Calculations with mBJ in VASP give the minimum direct gaps for the 11 crystals that contain oxygen in the table below. Before these calculations, the structures were relaxed with a different method, LDA. The mean atomic mass is fixed by the composition, so it is given here without any calculation.

| crystal | structure | minimum direct gap (eV) | mean atomic mass (u) |
|---|---|---|---|
| HfO2 | P4_2/nmc | 6.5 | 70 |
| GeO2 | P3_121 | 5.9 | 35 |
| LuYTa2O8 | P2 | 5.6 | 63 |
| BaSrHf2O6 | Amm2 | 5.5 | 68 |
| SnPbO3 | Amm2 | 4.3 | 75 |
| Ca2TaAlO6 | P4/mmm | 3.6 | 38 |
| SiSnPbO6 | P2 | 3.5 | 50 |
| Mg3Zn5O8 | Pm | 3.3 | 33 |
| GaCuO2 | P6_3/mmc | 2.7 | 41 |
| TaAlPb2O6 | P4/mmm | 2.2 | 72 |
| TiSnO3 | cubic perovskite | 1.4 | 43 |

The minimum direct gap is largest for HfO2, at 6.5 eV, and smallest for TiSnO3, at 1.4 eV. If we sort the crystals by minimum direct gap, their mean atomic mass follows no clear pattern.